**Properties of crystals that contain vanadium: density of states near the Fermi level and bulk modulus**

Calculations with PBEsol, performed in the unnamed code, provide the density of states near the Fermi level and bulk modulus of the 7 crystals that contain vanadium shown below.

```
crystal    structure  DOS within 0.2 eV of the Fermi level (states/eV per atom)  bulk modulus (GPa)
TiVC          P4/nmm                                                      0.772                 220
TiVAs         P4/nmm                                                      0.646                 132
VSiC2            R3m                                                      0.529                 212
TiTaV2Si4       Pmm2                                                      0.509                 176
Nb2VCN2         Amm2                                                      0.491                 318
TiVN          P4/nmm                                                      0.464                 245
VMoN2          P-6m2                                                      0.456                 368
```

At 368 GPa, VMoN2 has the highest bulk modulus in the table, and TiVAs, at 132 GPa, has the lowest. There is a general tendency for the bulk modulus to be lower when the density of states near the Fermi level is higher.

Compared with TiTaV2Si4, TiVC has a higher density of states near the Fermi level (0.772 states/eV per atom versus 0.509 states/eV per atom) but a higher bulk modulus (220 GPa versus 176 GPa), contrary to the general pattern. A similar density of states near the Fermi level, 0.464 states/eV per atom for TiVN and 0.456 states/eV per atom for VMoN2, does not imply a similar bulk modulus here, since the values are 245 GPa and 368 GPa.